We calculated the maximum atomic spin moment, outward shift of the neighbours, defect formation energy and gap between filled and empty levels of 7 point defects in crystals that contain nitrogen. The calculations used r2SCAN and were run in VASP.

<table>
<tr><th>crystal</th><th>crystal structure</th><th>defect</th><th>max. spin moment of an atom (μB)</th><th>mean outward shift of neighbours (Å)</th><th>defect formation energy (eV)</th><th>gap between filled and empty levels (eV)</th></tr>
<tr><td>Al5GaN6</td><td>P3m1</td><td>Al vacancy (site 1 of 5), cell of 47 atoms</td><td>0.523</td><td>0.21</td><td>9.115</td><td>0.3</td></tr>
<tr><td>BN</td><td>–</td><td>B vacancy, sheet, cell of 31 atoms</td><td>0.596</td><td>0.07</td><td>7.664</td><td>0.1</td></tr>
<tr><td>Ga5InN6</td><td>Cm</td><td>Ga vacancy (site 4 of 5), cell of 23 atoms</td><td>0.566</td><td>0.18</td><td>7.139</td><td>0.3</td></tr>
<tr><td>ZnGeN2</td><td>R-3m</td><td>Ge vacancy, cell of 27 atoms</td><td>0.295</td><td>0.22</td><td>5.147</td><td>0.0</td></tr>
<tr><td>Zr3Si3N8</td><td>R3</td><td>N vacancy (next to 3 Si), cell of 27 atoms</td><td>0.083</td><td>0.06</td><td>5.097</td><td>0.0</td></tr>
<tr><td>Sc3AlIn2N6</td><td>P4mm</td><td>In vacancy (site 2 of 2), cell of 47 atoms</td><td>0.284</td><td>0.04</td><td>4.825</td><td>0.0</td></tr>
<tr><td>Si5Ge7N16</td><td>P1</td><td>N vacancy (site 10 of 16), cell of 27 atoms</td><td>0.252</td><td>−0.06</td><td>3.938</td><td>0.2</td></tr>
</table>

The outward shift of the neighbours ranges from −0.06 Å for the N vacancy in Si5Ge7N16 to 0.22 Å for the Ge vacancy in ZnGeN2. In general, a larger outward shift of the neighbours goes with a higher defect formation energy. The Ge vacancy in ZnGeN2 and the B vacancy in BN break the tendency. With 0.22 Å, the Ge vacancy in ZnGeN2 has a larger outward shift of the neighbours than the B vacancy in BN, which has 0.07 Å. Yet the defect formation energy of the Ge vacancy in ZnGeN2, 5.147 eV, is lower than that of the B vacancy in BN, 7.664 eV. The defects carry no charge. Their energies refer to the pure elements as the source and sink of atoms.